## Crystals of space group Cmc2_1: density, band gap and volume per atom

Below you will find 11 crystals of space group Cmc2_1. Their density, band gap and volume per atom were computed with LDA in CP2K. Band gaps calculated with LDA are usually smaller than measured ones.

| crystal | density (g/cm³) | band gap (eV) | volume per atom (Å³) |
|---|---|---|---|
| Si3SnC2 | 4.6 | 0.00 | 13.62 |
| MoP2 | 6.1 | 0.00 | 14.23 |
| Si5Sn | 3.1 | 0.26 | 22.92 |
| GaInTe3 | 6.1 | 0.33 | 30.91 |
| Si5Ge | 2.8 | 0.37 | 21.39 |
| GaIn2N3 | 6.9 | 0.38 | 13.77 |
| In2S3 | 4.7 | 1.04 | 22.83 |
| Ga3AsN2 | 6.1 | 1.36 | 14.10 |
| GaInS3 | 4.4 | 1.55 | 21.41 |
| Zn2CdS3 | 4.6 | 1.60 | 20.43 |
| NaSi2N3 | 3.2 | 4.50 | 10.35 |

Among these crystals, GaIn2N3 has the highest density (6.9 g/cm³) and Si5Ge the lowest (2.8 g/cm³). Knowing the band gap of one of these crystals tells you little about its density.